MACE calculations at the MACE-MPA-0 level provide the change in volume per atom and distance to the site's neighbours listed here for 13 germanium-doped crystals.

| crystal | crystal structure | defect | change in volume (%) | mean distance to neighbours (Å) |
|---|---|---|---|---|
| Al3Ga2InN6 | P3m1 | Ge-doped, cell of 36 atoms | 0.71 | 1.9087 |
| CoNi3Si4 | Pm | Ge-doped, cell of 32 atoms | 0.85 | 2.4638 |
| Sc5InN6 | Cmmm | Ge-doped, cell of 24 atoms | 6.87 | 2.4849 |
| GaSb | zinc blende | Ge-doped, cell of 32 atoms | -1.31 | 2.4892 |
| Mo3Si | Pm-3n | Ge-doped, cell of 32 atoms | 0.33 | 2.7773 |
| GaBi | zinc blende | Ge-doped, cell of 32 atoms | 0.15 | 2.7975 |
| AlIn2AsP2 | I-4m2 | Ge-doped, cell of 30 atoms | 0.04 | 2.6177 |
| Si7C | P-43m | Ge-doped, cell of 32 atoms | 0.43 | 2.0936 |
| In4SbP3 | P-43m | Ge-doped, cell of 32 atoms | -1.20 | 2.6174 |
| Al2InAs3 | C222 | Ge-doped, cell of 24 atoms | 0.73 | 2.5267 |
| TiCu4As2P2 | P4/mmm | Ge-doped, cell of 36 atoms | 0.86 | 2.6902 |
| Al2AsP | P3m1 | Ge-doped, cell of 48 atoms | -0.35 | 2.4491 |
| AlGaO3 | R3c | Ge-doped, cell of 40 atoms | 0.84 | 1.9402 |

The largest distance to the site's neighbours in the table belongs to Ge-doped GaBi (2.7975 Å), the smallest to Ge-doped Al3Ga2InN6 (1.9087 Å). For this set of crystals, distance to the site's neighbours and change in volume per atom vary without any clear connection. Averaged over the 5 crystals that contain aluminium, the distance to the site's neighbours is 2.2885 Å. For the rest it is 2.5517 Å.